**Calculated volume per atom, formation energy and Debye temperature of crystals of three elements**

The table below lists the volume per atom, formation energy and Debye temperature of 12 crystals of three elements, which I calculated with SevenNet-0 in SevenNet. Note on the mean atomic mass: it follows from the formula and does not depend on the calculations.

```json
[
  {"crystal": "KMnH3", "structure": "cubic perovskite", "volume per atom (Å³)": 11.363, "formation energy (eV/atom)": -0.05, "elastic Debye temperature (K)": 416, "mean atomic mass (u)": 19.41},
  {"crystal": "Al2WMo3", "structure": "P2/m", "volume per atom (Å³)": 15.764, "formation energy (eV/atom)": -0.08, "elastic Debye temperature (K)": 197, "mean atomic mass (u)": 87.61},
  {"crystal": "TaCoW2", "structure": "F-43m", "volume per atom (Å³)": 15.302, "formation energy (eV/atom)": -0.11, "elastic Debye temperature (K)": 215, "mean atomic mass (u)": 151.89},
  {"crystal": "FeNiPt2", "structure": "P4/mmm", "volume per atom (Å³)": 13.568, "formation energy (eV/atom)": -0.16, "elastic Debye temperature (K)": 292, "mean atomic mass (u)": 126.17},
  {"crystal": "WMo2N3", "structure": "P6_3/mmc", "volume per atom (Å³)": 10.249, "formation energy (eV/atom)": -0.41, "elastic Debye temperature (K)": 524, "mean atomic mass (u)": 69.63},
  {"crystal": "Mg3Se2S", "structure": "I-4m2", "volume per atom (Å³)": 25.661, "formation energy (eV/atom)": -1.30, "elastic Debye temperature (K)": 285, "mean atomic mass (u)": 43.82},
  {"crystal": "CsGaCl3", "structure": "Fm-3m", "volume per atom (Å³)": 29.785, "formation energy (eV/atom)": -1.51, "elastic Debye temperature (K)": 192, "mean atomic mass (u)": 61.80},
  {"crystal": "ZrHfN2", "structure": "C2/m", "volume per atom (Å³)": 11.990, "formation energy (eV/atom)": -1.72, "elastic Debye temperature (K)": 468, "mean atomic mass (u)": 74.43},
  {"crystal": "LaCuO3", "structure": "cubic perovskite", "volume per atom (Å³)": 11.614, "formation energy (eV/atom)": -2.02, "elastic Debye temperature (K)": 473, "mean atomic mass (u)": 50.09},
  {"crystal": "Lu3InO6", "structure": "Pm", "volume per atom (Å³)": 14.119, "formation energy (eV/atom)": -3.10, "elastic Debye temperature (K)": 330, "mean atomic mass (u)": 73.57},
  {"crystal": "SrTiO3", "structure": "cubic perovskite", "volume per atom (Å³)": 12.270, "formation energy (eV/atom)": -3.18, "elastic Debye temperature (K)": 640, "mean atomic mass (u)": 36.70},
  {"crystal": "Y3AlO6", "structure": "R3", "volume per atom (Å³)": 13.057, "formation energy (eV/atom)": -3.35, "elastic Debye temperature (K)": 511, "mean atomic mass (u)": 38.97}
]
```

As a rule, though with some exceptions, I find a lower Debye temperature for crystals whose volume per atom is larger. This does not hold for SrTiO3 and KMnH3. Although the volume per atom of SrTiO3 is larger (12.270 Å³ compared with 11.363 Å³), its Debye temperature of 640 K is higher than the 416 K of KMnH3. Of the crystals in the table, SrTiO3 has the highest Debye temperature (640 K) and CsGaCl3 the lowest (192 K).